### Calculated elastic constant C13, transverse speed of sound and elastic constant C11 for crystals that contain gallium

Using MACE with MACE-MPA-0, the elastic constant C13, transverse speed of sound and elastic constant C11 of 10 crystals that contain gallium were calculated, and they are listed in the following table. The mean atomic mass was not calculated with the method above. It follows from the chemical formula.

| crystal | C13 (GPa) | transverse speed of sound (km/s) | C11 (GPa) | mean atomic mass (u) |
|---|---|---|---|---|
| Ga2InBiO6 (P-3m1) | 119.21 | 2.880 | 213.8 | 55.9 |
| Al3Ga2AsP4 (R3m) | 49.90 | 3.570 | 153.0 | 41.9 |
| TaVBe2Ga2 (P-6m2) | 123.35 | 3.464 | 297.7 | 64.9 |
| Ga6O (R-3m) | 22.09 | 2.086 | 82.5 | 62.0 |
| MgAl2Ga (I-4m2) | 44.25 | 2.371 | 82.1 | 37.0 |
| GaSb (wurtzite) | 24.98 | 2.226 | 86.0 | 95.7 |
| Ga3InB4O12 (R32) | 83.16 | 3.866 | 352.0 | 28.0 |
| Sc2GaIn2N5 (R3m) | 84.65 | 3.810 | 323.9 | 45.9 |
| Ga5SbAs2P2 (R3m) | 36.43 | 2.627 | 110.4 | 68.2 |
| GaIn4N5 (R-3m) | 99.55 | 3.293 | 299.5 | 59.9 |

The transverse speed of sound and the elastic constant C11 tend to rise together: a higher transverse speed of sound usually goes with a higher elastic constant C11. Compared with GaIn4N5, Al3Ga2AsP4 has a higher transverse speed of sound (3.570 km/s against 3.293 km/s) but a lower elastic constant C11 (153.0 GPa against 299.5 GPa), which runs against the trend.

The highest transverse speed of sound belongs to Ga3InB4O12, at 3.866 km/s, while Ga6O has the lowest, at 2.086 km/s. The 4 crystals that contain indium have a mean transverse speed of sound of 3.462 km/s, while the others have one of 2.724 km/s.